The table listed the ionisation energy, band gap and electron affinity of 9 single layers, calculated with PBEsol in Quantum ESPRESSO. Structural relaxation had been carried out earlier with a different method, PBE.

\begin{tabular}{lrrr}
\hline
crystal & ionisation energy (eV) & band gap (eV) & electron affinity (eV) \\
\hline
MgO & 5.0 & 3.026 & 2.0 \\
GeC & 4.9 & 2.044 & 2.9 \\
WS2 & 5.8 & 1.807 & 3.9 \\
GeTe & 4.3 & 0.824 & 3.5 \\
ZnO & 4.4 & 0.727 & 3.7 \\
TiS2 & 6.8 & 0.665 & 6.1 \\
HfSnS4 & 6.6 & 0.283 & 6.3 \\
ZrSnS4 & 6.6 & 0.233 & 6.4 \\
TiSnS4 & 6.5 & 0.000 & 6.4 \\
\hline
\end{tabular}

Crystals with a higher ionisation energy tended to have a larger electron affinity as well. An exception was TiS2: its ionisation energy of 6.8 eV was higher than the 6.5 eV of TiSnS4, yet its electron affinity, 6.1 eV, was smaller than that of TiSnS4, 6.4 eV.